**Electron affinity, ionisation energy and surface energy computed for films that contain germanium**

We used Quantum ESPRESSO 7.5 with PBEsol to calculate the electron affinity, ionisation energy and surface energy of 9 films that contain germanium, and the table summarizes what came out.

```
crystal	crystal structure	film	electron affinity (eV)	ionisation energy (eV)	surface energy (J/m²)
SrAlGeH(11-20)	P3m1	4.2 Å	3.28	3.737	0.97
CaMgSi2Ge2(11-20)	R3m	7.7 Å	3.95	3.991	0.92
GeSb2Se4(11-20)	R-3m	3.9 Å	4.05	5.219	0.06
Si4GeC(010)	Imm2	3.6 Å	4.23	4.403	0.99
GeSe(11-20)	R3m	15.7 Å	4.26	4.793	0.38
ZnGeN2(010)	Pna2_1	12.8 Å	4.38	6.046	1.80
Si3Ge2C(11-20)	P3m1	3.6 Å	4.42	4.944	0.60
Si3GeO8(001)	Immm	9.1 Å	5.29	7.500	1.28
ZrGeO4(010)	Cmmm	13.4 Å	6.17	7.389	1.07
```

ZrGeO4(010) stands out with the largest electron affinity, 6.17 eV, whereas the smallest value, 3.28 eV, is found for SrAlGeH(11-20). The electron affinity and the ionisation energy broadly rise together: a larger electron affinity usually comes with a higher ionisation energy. GeSe(11-20) and GeSb2Se4(11-20) run against this tendency. Although the electron affinity of GeSe(11-20) is larger, 4.26 eV as against 4.05 eV, its ionisation energy (4.793 eV) is lower than that of GeSb2Se4(11-20) (5.219 eV).